# Calculated densities of states near the Fermi level of crystals that contain phosphorus

This table holds calculated densities of states near the Fermi level for 17 crystals that contain phosphorus. The method is r2SCAN, and the program is VASP. Structures were relaxed beforehand with PBE. Mean atomic mass comes from the formula, not from the calculations.

| crystal | structure | mean atomic mass (u) | DOS within 0.2 eV of the Fermi level (states/eV per atom) |
|---|---|---|---|
| EuSnPN | P3m1 | 79 | 0.799 |
| GaFe2P | P2_1 | 53 | 0.551 |
| Au2PbP2 | Cmcm | 133 | 0.328 |
| AgGe2BiP4 | I-4 | 73 | 0.102 |
| Nb2AsP | P-6m2 | 73 | 0.392 |
| CuPbP2 | I-42d | 83 | 0.502 |
| Al3Sb2As3P2 | R3m | 61 | 0.214 |
| Na4PI2N | P3m1 | 49 | 0.219 |
| Ta2AsP | Imm2 | 117 | 0.129 |
| Ga2PCl | R-3m | 51 | 0.316 |
| Ba3NiP2O | P4/mmm | 78 | 0.186 |
| TaNbMoP3 | R3 | 77 | 0.403 |
| AlSbAsP | Pmm2 | 64 | 0.231 |
| Ga3Sb2As4P | R3m | 78 | 0.209 |
| RbSbP2 | Fd-3m | 67 | 0.929 |
| Ga4AsPN2 | P3m1 | 52 | 0.064 |
| AlBSbP | Pmm2 | 48 | 0.249 |

Density of states near the Fermi level ranges from 0.064 states/eV per atom for Ga4AsPN2 to 0.929 states/eV per atom for RbSbP2. No clear link between density of states near the Fermi level and mean atomic mass appears here. The 6 entries that contain arsenic average 0.207 states/eV per atom in density of states near the Fermi level, against 0.417 states/eV per atom for all other entries.